## Computed values of heat capacity at 300 K, maximum zone-centre phonon frequency without LO shift and Poisson's ratio for crystals of space group Imm2

For this report, the heat capacity at 300 K, maximum zone-centre phonon frequency without LO shift and Poisson's ratio of 8 crystals of space group Imm2 were calculated with PET-OMAD-S using UPET 0.3.1, and the results are collected in the following table.

| crystal | isobaric heat capacity at 300 K (J/(K·mol of atoms)) | max. phonon at Γ, no LO shift (cm⁻¹) | Poisson's ratio |
|---|---|---|---|
| Al2InAs3 | 22.8 | 344.99 | 0.288 |
| MgCd2S3 | 22.8 | 336.87 | 0.369 |
| AlIn2As3 | 23.4 | 332.74 | 0.296 |
| SiC | 14.9 | 905.83 | 0.243 |
| ZnCd2S3 | 23.0 | 313.09 | 0.349 |
| Ga3AsP2 | 22.5 | 363.22 | 0.255 |
| Al2InP3 | 21.4 | 432.84 | 0.293 |
| Al2InSb3 | 23.3 | 304.34 | 0.273 |

The heat capacity at 300 K ranges from 14.9 J/(K·mol of atoms) for SiC, which has the lowest heat capacity at 300 K, up to 23.4 J/(K·mol of atoms) for AlIn2As3, which has the highest heat capacity at 300 K. Crystals with a higher heat capacity at 300 K tend to have a lower maximum zone-centre phonon frequency without LO shift, although this is a general tendency and not a strict rule. Not all crystals fit this pattern, as the case of AlIn2As3 and ZnCd2S3 shows: the heat capacity at 300 K of AlIn2As3 is higher (23.4 J/(K·mol of atoms) against 23.0 J/(K·mol of atoms)), while its maximum zone-centre phonon frequency without LO shift is higher (332.74 cm⁻¹ against 313.09 cm⁻¹).